## Calculated density and volume per atom for crystals of space group P3m1

The table gives calculated density and volume per atom for 13 crystals of space group P3m1. The calculations were done in the unnamed plane-wave code at the PBE level. Only the mean atomic mass is not a calculated result here. It follows from the formula alone.

```
crystal,mean atomic mass (u),density (g/cm³),volume per atom (Å³)
GaIn2N3,56.9,6.460,14.62
FeCo6Ni5,58.6,8.887,10.95
Si2Sn3Pb3,129.2,6.199,34.62
SiGe4Sn3,84.3,5.025,27.87
Al3SbAs2,58.8,3.807,25.63
Cd3Hg3Se5S,113.8,6.387,29.59
InBSbN,65.3,6.114,17.75
ZrHfMoN3,67.9,9.829,11.48
KNaSn7,99.2,5.294,31.12
CsScWMoO8,48.8,3.843,21.09
GaAlAs2,61.6,4.337,23.60
Ga3InAs4,78.0,5.139,25.19
Si4GeSnC2,41.0,3.958,17.19
```

Most of the time, the crystals whose volume per atom is larger are also the ones whose mean atomic mass is higher. CsScWMoO8 and ZrHfMoN3 depart from this pattern. The volume per atom is larger for CsScWMoO8 (21.09 Å³) than for ZrHfMoN3 (11.48 Å³), yet the mean atomic mass of CsScWMoO8, at 48.8 u, is lower than the 67.9 u found for ZrHfMoN3.

Because PBE tends to make volumes slightly too large, the densities it gives are usually slightly too low.